We calculated the density and volume per atom of 6 crystals of space group R-3 with PET-MAD-S 1.6. The calculations used UPET 0.3.1. The table gives the results. The mean atomic mass follows directly from the composition. It is not computed.

```
crystal	density (g/cm³)	volume per atom (Å³)	mean atomic mass (u)
NaMo6Se8	6.355	21.43	82.03
VAuO3	8.061	12.19	59.18
VAgO3	5.767	11.91	41.36
VCuO3	5.431	9.94	32.50
ZrTeH2O6	5.732	9.18	31.68
CuSbC2O6	4.519	11.22	30.53
```

Crystals with a larger volume per atom tend to have a higher mean atomic mass. CuSbC2O6 and VCuO3 go against this trend. The volume per atom of CuSbC2O6 is larger (11.22 Å³ against 9.94 Å³). Yet its mean atomic mass is lower: 30.53 u against 32.50 u. For volume per atom, NaMo6Se8 stands at the top with 21.43 Å³. ZrTeH2O6 stands at the bottom with 9.18 Å³.